Calculated data: volume per atom and density of 6 crystals that contain sulfur. Method: PET-OMat-S. Program: UPET. Mean atomic mass comes from the formula alone, not from the calculations.

```
crystal            volume per atom (Å³)  mean atomic mass (u)  density (g/cm³)
AgSbS2 (C2/c)                      24.5                 73.44            4.968
Na2Li2SeS3 (P3m1)                  20.5                 29.38            2.382
MnS2 (Fd-3m)                       18.4                 39.69            3.587
Zn3Hg2Se2S3 (R3m)                  24.1                 85.14            5.856
HfNbPb2S6 (Pmm2)                   25.6                 87.82            5.691
Zn3BeS4 (P3m1)                     18.8                 41.67            3.684
```

The volume per atom follows the mean atomic mass in most cases. A higher mean atomic mass tends to mean a larger volume per atom. Compare MnS2 with Na2Li2SeS3. MnS2 has the higher mean atomic mass (39.69 u against 29.38 u), but its volume per atom is smaller (18.4 Å³ against 20.5 Å³).